The table lists mean nearest-neighbour distance and density for 13 crystals that contain boron, calculated with PBE in SIESTA. The column of mean atomic mass needs no calculation, since the formula fixes it.

```
crystal,structure,mean atomic mass (u),mean nearest-neighbour distance (Å),density (g/cm³)
ScBO3,R-3c,21,1.54,3.38
LuB2,P6/mmm,66,2.12,9.74
LiAuSi2B2,P-3m1,47,2.25,5.75
LuRu3B2,P6/mmm,83,2.33,10.57
Ga3InB,Pm-3m,67,2.46,5.94
TiB2,P6/mmm,23,1.97,4.46
Al2InBSb4,P3m1,83,2.59,4.76
AlIn4BAs6,C222,79,2.46,5.07
B2SbN,P3m1,39,1.81,5.27
B3P2N,Cmc2_1,18,1.72,3.08
B2O3,P3_121,14,1.38,2.48
Lu2Co5RuB4,Cmmm,66,2.22,9.82
LiCuSi2B2,P-3m1,25,2.23,3.23
```

The density spans from 2.48 g/cm³ for B2O3 to 10.57 g/cm³ for LuRu3B2. Crystals whose mean atomic mass is higher tend to have a higher density as well. Compared with LuB2, Al2InBSb4 has a higher mean atomic mass (83 u, 66 u) and still a lower density (4.76 g/cm³, 9.74 g/cm³). Al2InBSb4 has the heavier atoms, yet it is less dense than LuB2. This is because each atom takes up more room (29.1 Å³ against 11.2 Å³). AlIn4BAs6 is another exception: its mean atomic mass is higher than that of Lu2Co5RuB4 (79 u against 66 u), yet its density is lower (5.07 g/cm³ against 9.82 g/cm³). AlIn4BAs6 is less dense than Lu2Co5RuB4 although its atoms are heavier, because they take up more room: a volume per atom of 25.9 Å³ against 11.1 Å³. Although Ga3InB and Lu2Co5RuB4 nearly match in mean atomic mass (67 u against 66 u), their densities are clearly apart, 5.94 g/cm³ against 9.82 g/cm³. Mean density: 10.04 g/cm³ for the 3 crystals that contain lutetium, 4.34 g/cm³ for the others.

Some of these crystals exist only on paper, and calculations of this kind do not show which can be made.